Crystals that contain silicon and their mean nearest-neighbour distance and density

For this table we took 13 crystals that contain silicon and ran LDA calculations in VASP to get their mean nearest-neighbour distance and density. The mean atomic mass in the table was not a calculated result. It followed directly from the formula.

```
crystal               mean atomic mass (u)  mean nearest-neighbour distance (Å)  density (g/cm³)
Ta2NbSi6 (C222)                         69                                 2.56            8.114
BaSi2 (P-3m1)                           64                                 2.69            4.430
Si3Sn2Pb2C3 (R3m)                       77                                 2.25            7.210
CoNiOsSi6 (Imm2)                        53                                 2.31            6.583
SiPb2N4 (Pm)                            71                                 1.95            8.477
Mg2Si (antifluorite)                    26                                 2.71            2.068
Ga2SiS (I-42d)                          50                                 2.37            3.991
Si2GeSn (Cm)                            62                                 2.42            4.373
HfCo6Si2Ge4 (P-6m2)                     68                                 2.38            9.305
SiGe7 (P-4m2)                           67                                 2.43            5.018
Si3Ge3N8 (R3)                           30                                 1.76            4.789
Si2Ge3Sn (Imm2)                         65                                 2.41            4.752
NbPtSi2 (P4/mmm)                        86                                 2.65           10.065
```

NbPtSi2 stood out with the highest density of the set, 10.065 g/cm³, and Mg2Si with the lowest density, 2.068 g/cm³. On the whole, density and mean atomic mass moved together here. Where the density was higher, the mean atomic mass was mostly higher. CoNiOsSi6 and Si2Ge3Sn were among the cases that broke the trend. With 6.583 g/cm³, CoNiOsSi6 had a density that was higher than the 4.752 g/cm³ of Si2Ge3Sn, and still its mean atomic mass of 53 u was lower than the 65 u of Si2Ge3Sn. Even with heavier atoms, Si2Ge3Sn ended up less dense than CoNiOsSi6, since its volume per atom was 22.88 Å³ and that of CoNiOsSi6 was only 13.35 Å³. Si3Ge3N8 and Si2Ge3Sn had nearly the same density, 4.789 g/cm³ and 4.752 g/cm³, but clearly different mean atomic masses, 30 u and 65 u.